Calculations with PET-OMat-S in UPET 0.3.1 gave the distance to the site's neighbours and change in volume per atom listed here. The table holds 12 point defects in crystals that contain oxygen.

```
crystal    crystal structure                      defect  mean distance to neighbours (Å)  change in volume (%)
In2CdO4               spinel  Ga-doped, cell of 28 atoms                           1.9754                -1.772
TiSi2O6                   C2                     16.7% P                           2.3086                 9.290
GaAgO2                Pna2_1   S-doped, cell of 32 atoms                           2.2849                 2.711
LaScO3                  Pnma                    12.5% Ti                           2.0178                -1.168
SrTiO3      cubic perovskite                       25% V                           1.9585                -0.650
ScAlGa2O6                 R3  In-doped, cell of 40 atoms                           2.1661                 2.157
Ti3Pb2O8                C2/m  Sb-doped, cell of 26 atoms                           2.0153                 0.362
ZnO                 wurtzite   P-doped, cell of 48 atoms                           2.0308                 0.897
TiNbSbO6                 P-1                     4.17% N                           2.0257                 0.488
CeO2                fluorite                       25% N                           2.4061                 2.308
Ta2O5                   Pmmn                    12.5% Lu                           2.1719                 3.177
Na3SbO4                P-43n  Ge-doped, cell of 32 atoms                           1.7883                -1.257
```

CeO2 with 25% N has the largest distance to the site's neighbours, at 2.4061 Å. Ge-doped Na3SbO4 has the smallest, at 1.7883 Å. Crystals with a larger distance to the site's neighbours mostly have a larger change in volume per atom as well. Compare CeO2 with 25% N with Ta2O5 with 12.5% Lu. CeO2 with 25% N has the larger distance to the site's neighbours: 2.4061 Å against 2.1719 Å. Its change in volume per atom is smaller, though: 2.308 % against 3.177 %. Compare TiSi2O6 with 16.7% P and S-doped GaAgO2. The distance to the site's neighbours is almost equal (2.3086 Å, 2.2849 Å). The change in volume per atom is not (9.290 %, 2.711 %).